## The Debye temperature, Poisson's ratio and volume per atom of crystals of space group Pm-3m

In the table below are the Debye temperature, Poisson's ratio and volume per atom of 15 crystals of space group Pm-3m. These values were not taken from elsewhere but calculated by us with MACE-MPA-0 in MACE 0.3.16. Unlike the other columns, the mean atomic mass was not calculated but taken from the formula of each crystal.

| crystal | elastic Debye temperature (K) | Poisson's ratio | volume per atom (Å³) | mean atomic mass (u) |
|---|---|---|---|---|
| ScAl3N4 | 956 | 0.224 | 9.451 | 22.7 |
| Li4I3Br | 203 | 0.241 | 26.154 | 61.0 |
| La3ScN | 250 | 0.247 | 27.553 | 95.1 |
| Mg3PbS4 | 343 | 0.261 | 20.655 | 51.0 |
| Ba3EuO4 | 301 | 0.263 | 20.771 | 78.5 |
| As | 324 | 0.279 | 20.233 | 74.9 |
| Pb4SeS3 | 196 | 0.287 | 28.055 | 125.5 |
| Fe3PdN | 428 | 0.288 | 11.286 | 57.6 |
| CdPb3S4 | 211 | 0.293 | 25.788 | 107.8 |
| Mg3SnSe4 | 289 | 0.293 | 22.944 | 63.4 |
| Ge | 262 | 0.310 | 19.930 | 72.6 |
| TaO | 386 | 0.320 | 12.790 | 98.5 |
| CeZr3O8 | 534 | 0.333 | 11.958 | 45.1 |
| Cd4SO3 | 321 | 0.342 | 15.327 | 66.2 |
| MnCd3O4 | 359 | 0.343 | 13.155 | 57.0 |

Of all the entries, ScAl3N4 shows the highest Debye temperature, namely 956 K, and Pb4SeS3 the lowest, namely 196 K. As the volume per atom becomes larger, the Debye temperature generally becomes lower, though a few crystals may depart from this pattern. Against this trend, Mg3PbS4 combines a larger volume per atom than Ge (20.655 Å³ versus 19.930 Å³) with a Debye temperature that is higher (343 K versus 262 K). If we group together the 3 crystals that contain nitrogen, their mean Debye temperature comes to 545 K, while the other crystals average 311 K.